Effective hole mass and formation energy of crystals of space group P-4

The table below lists effective hole mass and formation energy for 10 crystals of space group P-4, all calculated with PBEsol in GPAW.

| crystal | hole mass (mₑ) | formation energy (eV/atom) |
|---|---|---|
| ZnSiAsP | 0.2 | -0.235 |
| Ge3SnSe8 | 0.4 | -0.237 |
| Hf3SnSe8 | 1.4 | -0.742 |
| MgCdSi2As2P2 | 0.3 | -0.249 |
| Na3LiGa4S8 | 0.6 | -0.968 |
| ZnHgSiSe2S2 | 0.6 | -0.485 |
| Na6AsPSe8 | 0.7 | -0.711 |
| Na6AsPS8 | 1.0 | -0.847 |
| MgGeAsP | 0.2 | -0.262 |
| AlGa8InAs10 | 0.1 | -0.306 |

In general, a higher formation energy goes with a smaller effective hole mass in this table. Ge3SnSe8 goes against this: its formation energy is higher than that of AlGa8InAs10 (-0.237 eV/atom against -0.306 eV/atom), yet its effective hole mass is larger, 0.4 mₑ against 0.1 mₑ.